Reading a table of density of states near the Fermi level, degree of spin polarisation near the Fermi level and maximum atomic spin moment for crystals of three elements

We calculated the density of states near the Fermi level, degree of spin polarisation near the Fermi level and maximum atomic spin moment of 6 crystals of three elements with PBE+D2, running the calculations in Quantum ESPRESSO. The table gathers the results. Before these calculations, the crystal structures had been relaxed with a different method, PBEsol. The mean atomic mass is listed for convenience. It is taken from the formula, not from the calculations.

```
crystal,structure,DOS within 0.2 eV of the Fermi level (states/eV per atom),degree of spin polarisation (%),max. spin moment of an atom (μB),mean atomic mass (u)
CaCo2P2,I4/mmm,0.566,30,0.543,44.0
CaMn2Se3,P-3m1,0.223,23,4.306,64.5
Co8GeN,P-42m,1.040,36,1.323,55.8
Ni2CuRu,R3m,1.276,16,0.385,70.5
AlFe3C,Pm-3m,0.907,62,1.022,41.3
Co8SiN,P-42m,0.991,27,1.257,51.4
```

Scanning the degree of spin polarisation near the Fermi level column, you will find the largest value for AlFe3C, at 62 %, and the smallest for Ni2CuRu, at 16 %. Sort the rows by degree of spin polarisation near the Fermi level and the mean atomic mass mostly drops as you go, so a higher degree of spin polarisation near the Fermi level usually means a lower mean atomic mass. Co8GeN and CaCo2P2 run against this tendency. Co8GeN has the higher degree of spin polarisation near the Fermi level of the two (36 % and 30 %), while its mean atomic mass is higher (55.8 u and 44.0 u).